For 12 crystals of space group P-6m2, the table gives the density of states near the Fermi level and volume per atom, all calculated in GPAW 26.7.0 at the PBE level.

\begin{tabular}{lrr}
\hline
crystal & DOS within 0.2 eV of the Fermi level (states/eV per atom) & volume per atom (Å³) \\
\hline
Pd2TeSe & 0.6 & 20.40 \\
InAg3 & 0.3 & 19.42 \\
Zr4HgGeC2 & 0.5 & 17.36 \\
Zr7Nb2 & 1.2 & 21.91 \\
PdPt5 & 1.9 & 15.66 \\
Cr2CN & 0.5 & 8.20 \\
Mg2In3Ag3 & 0.3 & 20.82 \\
CoBC & 1.0 & 7.78 \\
Li6TeC & 0.1 & 15.64 \\
LiYGa4 & 0.1 & 18.98 \\
Mg2MoN2F & 0.4 & 11.62 \\
YSbTe4 & 0.5 & 34.05 \\
\hline
\end{tabular}

The volume per atom doesn't follow the density of states near the Fermi level in any obvious pattern across this table.